### A survey of films with (10-10) faces: computed work function and density of states near the Fermi level

Gathered in the table are 13 films with (10-10) faces, together with their work function and density of states near the Fermi level as calculated with SIESTA 5.4.2 using PBEsol.

| crystal | crystal structure | film | work function (eV) | DOS within 0.2 eV of the Fermi level (states/eV per atom) |
|---|---|---|---|---|
| CoSn(10-10) | P6/mmm | 10.5 Å | 4.087 | 0.9 |
| NbC(10-10) | NiAs type | 8.0 Å | 3.237 | 0.5 |
| AuSn(10-10) | NiAs type | 3.8 Å | 4.309 | 0.7 |
| AuPt(10-10) | R-3m | 4.1 Å | 5.720 | 0.9 |
| Zr2NbN3(10-10) | P-3m1 | 5.5 Å | 3.223 | 0.6 |
| Mo3P2C(10-10) | R32 | 7.8 Å | 4.211 | 0.6 |
| NiPdSi(10-10) | P-62m | 21.1 Å | 4.666 | 0.3 |
| Ti3Nb3Bi2(10-10) | R32 | 4.3 Å | 3.549 | 1.1 |
| CuSe(10-10) | NiAs type | 6.7 Å | 5.517 | 0.6 |
| LiAuSn(10-10) | – | 8 Å, Sn at the surface | 4.446 | 0.3 |
| Al2In(10-10) | CdI2 type | 10.6 Å | 3.944 | 0.4 |
| ScInTe2(10-10) | – | 11 Å, In at the surface | 3.614 | 0.3 |
| Sc2Pb(10-10) | – | 9 Å, Sc at the surface | 3.308 | 1.6 |

Within this table, the work function and the density of states near the Fermi level show no clear relation to each other. The comparison of Ti3Nb3Bi2(10-10) and ScInTe2(10-10) is instructive: their work functions, 3.549 eV and 3.614 eV, nearly coincide, yet their densities of states near the Fermi level of 1.1 states/eV per atom and 0.3 states/eV per atom are clearly apart.